Crystals of two elements: density and volume per atom

The table gives density and volume per atom for 17 crystals of two elements, calculated with PBE in VASP. The mean atomic masses are fixed by the formulas and were not calculated.

```
crystal    structure  density (g/cm³)  volume per atom (Å³)  mean atomic mass (u)
CsPt     zinc blende              5.6                 48.59                164.00
PdTe5          P-43m              5.1                 40.78                124.07
SmNb       rock salt              7.6                 26.61                121.63
CdI         wurtzite              4.6                 43.38                119.66
Sr4Bi          Im-3m              3.7                 50.49                111.89
CsAs       CsCl type              4.3                 39.76                103.92
LiAu       CsCl type             11.1                 15.25                101.95
In3Se2          R-3c              5.1                 32.87                100.48
In2S            Amm2              4.2                 34.37                 87.23
BeRh3     Cu3Au type             10.2                 12.97                 79.44
Ge2As3        P4/mmm              5.8                 21.04                 74.01
NaSe3         I4/mmm              5.0                 21.70                 64.98
Ca3Ru     Cu3Au type              3.5                 26.61                 55.33
GaH          WC type              5.0                 11.65                 35.37
CdO5           F-43m              5.2                 10.22                 32.07
SrB3      Cu3Au type              3.5                 14.21                 30.01
Al5H          P6/mmm              2.0                 18.41                 22.65
```

At the ends of the volume per atom range stand CdO5, with 10.22 Å³, and Sr4Bi, with 50.49 Å³. As a rule, though not in every case, the crystals with a larger volume per atom also have a higher mean atomic mass. The tendency fails for Ca3Ru and LiAu: volume per atom 26.61 Å³ against 15.25 Å³, mean atomic mass 55.33 u against 101.95 u. The crystal with the larger volume per atom, Ca3Ru, has the lower mean atomic mass.